## Calculated outward shift of the neighbours and density of states near the Fermi level of point defects in crystals that contain hafnium

For 19 point defects in crystals that contain hafnium, I computed the outward shift of the neighbours and density of states near the Fermi level with VASP at the PBE level, and the results are collected in the following table.

<table>
<tr><th>crystal</th><th>crystal structure</th><th>defect</th><th>mean outward shift of neighbours (Å)</th><th>DOS within 0.4 eV of the Fermi level (states/eV per atom)</th></tr>
<tr><td>HfWN2</td><td>P-6</td><td>W-on-Hf antisite (6-fold site), cell of 36 atoms</td><td>−0.06</td><td>0.274</td></tr>
<tr><td>HfBe5</td><td>P6/mmm</td><td>Be-on-Hf antisite, cell of 54 atoms</td><td>−0.04</td><td>0.250</td></tr>
<tr><td>Zr4HfN5</td><td>R-3m</td><td>Hf-on-Zr antisite (site 1 of 2), cell of 30 atoms</td><td>−0.04</td><td>0.325</td></tr>
<tr><td>Hf5Al2C3</td><td>R-3m</td><td>C-on-Al antisite, cell of 30 atoms</td><td>−0.02</td><td>0.320</td></tr>
<tr><td>Hf2CuSb3</td><td>P-4m2</td><td>Sb vacancy (8-fold site), cell of 23 atoms</td><td>−0.02</td><td>0.582</td></tr>
<tr><td>HfCo2Si2</td><td>I4/mmm</td><td>Hf vacancy, −1.5% biaxial strain in the (001) plane, cell of 24 atoms</td><td>0.00</td><td>0.538</td></tr>
<tr><td>Hf2TiN3</td><td>C2/m</td><td>Hf-on-Ti antisite, cell of 36 atoms</td><td>0.01</td><td>0.352</td></tr>
<tr><td>Hf2TaNbC4</td><td>P2/m</td><td>Hf-on-Nb antisite, cell of 32 atoms</td><td>0.02</td><td>0.272</td></tr>
<tr><td>HfTiN</td><td>Cmmm</td><td>N vacancy (next to 4 Hf and 2 Ti), cell of 23 atoms</td><td>0.02</td><td>0.571</td></tr>
<tr><td>ZrHfCu2Si4</td><td>P4mm</td><td>Si-on-Cu antisite, cell of 32 atoms</td><td>0.03</td><td>0.234</td></tr>
<tr><td>HfOs</td><td>R-3m</td><td>Hf vacancy, +2% biaxial strain in the (111) plane, cell of 31 atoms</td><td>0.04</td><td>0.337</td></tr>
<tr><td>HfTi5C3N3</td><td>Pm</td><td>C vacancy (site 2 of 3), cell of 23 atoms</td><td>0.07</td><td>0.349</td></tr>
<tr><td>ZrHfTiN3</td><td>I4mm</td><td>Zr vacancy, cell of 29 atoms</td><td>0.07</td><td>0.299</td></tr>
<tr><td>ZrHf2CN2</td><td>Imm2</td><td>C vacancy, cell of 29 atoms</td><td>0.08</td><td>0.278</td></tr>
<tr><td>HfTiN2</td><td>Cmmm</td><td>Ti vacancy (site 2 of 2), cell of 23 atoms</td><td>0.09</td><td>0.321</td></tr>
<tr><td>HfTi3CN3</td><td>P4/mmm</td><td>Ti vacancy (next to 6 N), cell of 31 atoms</td><td>0.10</td><td>0.339</td></tr>
<tr><td>ZrHf4C5</td><td>R-3m</td><td>Hf vacancy (site 1 of 2), cell of 29 atoms</td><td>0.12</td><td>0.324</td></tr>
<tr><td>Hf6AlSiC4</td><td>P-6m2</td><td>Hf vacancy (site 1 of 3), cell of 35 atoms</td><td>0.15</td><td>0.276</td></tr>
<tr><td>HfWO5</td><td>Pm</td><td>O vacancy (site 4 of 5), cell of 27 atoms</td><td>0.25</td><td>0.174</td></tr>
</table>

The outward shift of the neighbours is largest for the O vacancy in HfWO5 and smallest for the W-on-Hf antisite in HfWN2, with values of 0.25 Å and −0.06 Å. No clear trend links the outward shifts of the neighbours in the table to the densities of states near the Fermi level.